# Calculated values of volume per atom and density across crystals of three elements

For 10 crystals of three elements, we report the volume per atom and density as obtained from calculations with PBE, run in VASP 6.6.1. The column with the mean atomic mass is taken from the formula of each crystal rather than from the calculations.

| crystal | structure | volume per atom (Å³) | density (g/cm³) | mean atomic mass (u) |
|---|---|---|---|---|
| Ti5Si2S | I4/mmm | 17.3 | 3.92 | 40.95 |
| Ge4BC3 | Pmn2_1 | 12.7 | 5.50 | 42.17 |
| ZrIn2F6 | P4/mmm | 18.8 | 4.28 | 48.32 |
| TaAlO3 | R-3c | 11.8 | 7.23 | 51.19 |
| MgIn2N2 | R-3m | 15.0 | 6.25 | 56.39 |
| Hf2TaN4 | spinel | 12.8 | 10.96 | 84.85 |
| Ca3HfI | Pm-3m | 39.1 | 3.61 | 85.12 |
| HoNb2As3 | P6/mmm | 20.5 | 7.79 | 95.92 |
| InBiSe4 | P-3m1 | 26.6 | 6.67 | 106.61 |
| GeSb2Te4 | I-42m | 41.9 | 4.68 | 118.08 |

In general, the mean atomic mass follows the volume per atom: where the volume per atom is larger, the mean atomic mass is usually higher too. One departure from this trend is Ti5Si2S: its volume per atom of 17.3 Å³ is larger than that of TaAlO3 (11.8 Å³), yet its mean atomic mass, 40.95 u, is lower than the 51.19 u of TaAlO3. The volume per atom hardly separates Ge4BC3 (12.7 Å³) from Hf2TaN4 (12.8 Å³), while the mean atomic mass does: 42.17 u against 84.85 u. With PBE, calculated volumes are usually a little larger than the measured values, so the densities come out slightly low.